Results on minimum optical phonon frequency, mean nearest-neighbour distance and maximum zone-centre phonon frequency without LO shift for crystals that contain gallium

The following table gives calculated values for 11 crystals that contain gallium. The minimum optical phonon frequency, mean nearest-neighbour distance and maximum zone-centre phonon frequency without LO shift were computed with SevenNet-0+D3(BJ), and all runs were performed with SevenNet.

\begin{tabular}{lrrrr}
\hline
crystal & structure & min. optical phonon at Γ (cm⁻¹) & mean nearest-neighbour distance (Å) & max. phonon at Γ, no LO shift (cm⁻¹) \\
\hline
Sc2GaInO6 & P-6m2 & -126.79 & 2.044 & 696.30 \\
LiGaBr4 & Cmmm & -112.19 & 2.542 & 315.99 \\
GaSBr & Pmmn & -54.03 & 2.437 & 279.29 \\
Sc2GaInO6 & Cm & 23.36 & 2.004 & 675.54 \\
GaS & P6\_3/mmc & 26.16 & 2.339 & 332.24 \\
GaInSeS2 & Cmc2\_1 & 28.65 & 2.368 & 343.30 \\
Lu2AlGaO6 & Cm & 30.04 & 1.957 & 752.32 \\
Ga3InSe2S2 & Pm & 35.70 & 2.404 & 301.73 \\
GaIn6Sb7 & R3 & 41.58 & 2.775 & 178.12 \\
AlGaCu2O4 & P-3m1 & 47.76 & 1.888 & 772.13 \\
AlGaWO6 & P-42\_1m & 86.60 & 1.920 & 879.42 \\
\hline
\end{tabular}

The table shows a tendency for the mean nearest-neighbour distance to decrease as the maximum zone-centre phonon frequency without LO shift increases, though not without exceptions. Sc2GaInO6 (P-6m2) and Sc2GaInO6 (Cm) form an exception: the higher maximum zone-centre phonon frequency without LO shift belongs to Sc2GaInO6 (P-6m2) (696.30 cm⁻¹, compared with 675.54 cm⁻¹), whereas its mean nearest-neighbour distance (2.044 Å) is larger than that of Sc2GaInO6 (Cm) (2.004 Å). As is customary, imaginary phonon frequencies are reported in the table as negative numbers. Their occurrence indicates that this form of the structure is not stable. Whether every one of these crystals can be prepared is not shown by calculations of this kind, and some exist only on paper.